## Films with (100) faces, calculated surface energy and work function

Calculated surface energy and work function of 18 films with (100) faces (PBE, Quantum ESPRESSO 7.5).

| crystal | crystal structure | film | surface energy (J/m²) | work function (eV) |
|---|---|---|---|---|
| Ti3Ta2NbC6(100) | C2/m | 9.3 Å | 3.54 | 4.0 |
| WMoC2(100) | Imm2 | 7.3 Å | 3.53 | 4.4 |
| Y2Sc3N5(100) | C2/m | 9.5 Å | 2.82 | 3.0 |
| NbAs(100) | I4_1md | 6.9 Å | 2.15 | 4.6 |
| NbPd3(100) | I4/mmm | 5.9 Å | 2.08 | 4.6 |
| Ti4NbN5(100) | I4/m | 10.2 Å | 1.70 | 3.0 |
| ZrAl3(100) | I4/mmm | 8.0 Å | 1.69 | 4.2 |
| CoNiSi4(100) | Pmmn | 5.7 Å | 1.57 | 4.9 |
| HfSiTe(100) | P4/nmm | 5.5 Å | 1.42 | 4.3 |
| PdPtSi2(100) | Pmn2_1 | 7.1 Å | 1.38 | 4.8 |
| Al4CuRu(100) | P4/nmm | 10.3 Å | 1.33 | 4.4 |
| RbRuMoAs2(100) | I-4m2 | 7.8 Å | 1.07 | 3.8 |
| LaScSi(100) | I4/mmm | 4.3 Å | 0.99 | 2.8 |
| GaNi2Bi(100) | Pmn2_1 | 4.0 Å | 0.99 | 4.3 |
| RuCS(100) | Pmn2_1 | 5.7 Å | 0.82 | 4.6 |
| Sr4Sb2O(100) | I4/mmm | 7.5 Å | 0.76 | 3.1 |
| ZnCu2PbS4(100) | I-4 | 13.9 Å | 0.63 | 5.4 |
| BaAgRhAs2(100) | I-4m2 | 6.7 Å | 0.54 | 3.5 |

Here the work function says little about the surface energy. For the 3 crystals that contain carbon, the surface energy averages 2.63 J/m². The remaining crystals average 1.41 J/m². The highest surface energy belongs to Ti3Ta2NbC6(100), at 3.54 J/m². The lowest surface energy belongs to BaAgRhAs2(100), at 0.54 J/m².